Calculations with PBE in VASP give the distance to the site's neighbours, change in volume per atom and density of states near the Fermi level shown here. The set holds 8 point defects in crystals that contain indium.

| crystal | crystal structure | defect | mean distance to neighbours (Å) | change in volume (%) | DOS within 0.4 eV of the Fermi level (states/eV per atom) |
|---|---|---|---|---|---|
| In2AsN | P3m1 | 12.5% Si | 2.551 | 3.205 | 0.1 |
| InPt5P | P4/mmm | Al-doped, cell of 28 atoms | 2.813 | −1.295 | 0.2 |
| GaInTe2 | R-3m | 25% As | 2.821 | −6.960 | 0.3 |
| AgInTe2 | R3m | Mg-doped, cell of 28 atoms | 2.825 | 1.065 | 0.2 |
| Ga2InSb2As | P3m1 | Te-doped, cell of 24 atoms | 2.878 | 1.065 | 0.1 |
| GaInSb2 | R3m | 12.5% Pb | 2.977 | 2.451 | 0.1 |
| AlIn3Sb3As | Pmmm | 8.33% Cd | 3.059 | −0.111 | 0.5 |
| InTl | R-3m | 6.25% Cd | 3.419 | −0.227 | 0.7 |

As a rule, a larger change in volume per atom goes with a lower density of states near the Fermi level. Some crystals may not follow it. Take AlIn3Sb3As with 8.33% Cd and Al-doped InPt5P. AlIn3Sb3As with 8.33% Cd has the larger change in volume per atom, −0.111 % against −1.295 %. But its density of states near the Fermi level is higher, 0.5 states/eV per atom against 0.2 states/eV per atom.